## Results for crystals of space group Cm that contain sulfur: band gap and volume per atom

We calculated the band gap and volume per atom of 10 crystals of space group Cm that contain sulfur with r2SCAN+rVV10, using VASP 6.6.1, and collect the results here. The column with the mean atomic mass needs no calculation, since it follows from the formula.

```
crystal      mean atomic mass (u)  band gap (eV)  volume per atom (Å³)
ReMo2S6                      63.4           0.00                17.976
NbMoS4                       52.8           0.00                18.628
Na4SeS5                      33.1           1.32                21.040
GeSnS2                       63.9           0.27                22.670
GeSn2Se3S3                   71.5           0.79                23.567
Nb2Sn2Se3S5                  68.4           0.00                23.639
TiSn2Se3S3                   68.7           0.28                23.713
Zr2Se3S                      75.2           0.73                25.044
Sn2Se3S                      84.4           1.05                25.576
Bi3SbSe4S2                  112.9           0.51                27.627
```

The volume per atom is largest for Bi3SbSe4S2, with 27.627 Å³, and smallest for ReMo2S6, with 17.976 Å³. There is a tendency for the volume per atom and the mean atomic mass to rise together, so a larger volume per atom usually comes with a higher mean atomic mass. The trend does not hold for Na4SeS5 and ReMo2S6. With 21.040 Å³ against 17.976 Å³, Na4SeS5 has the larger volume per atom, and still its mean atomic mass, at 33.1 u, is lower than that of ReMo2S6, at 63.4 u.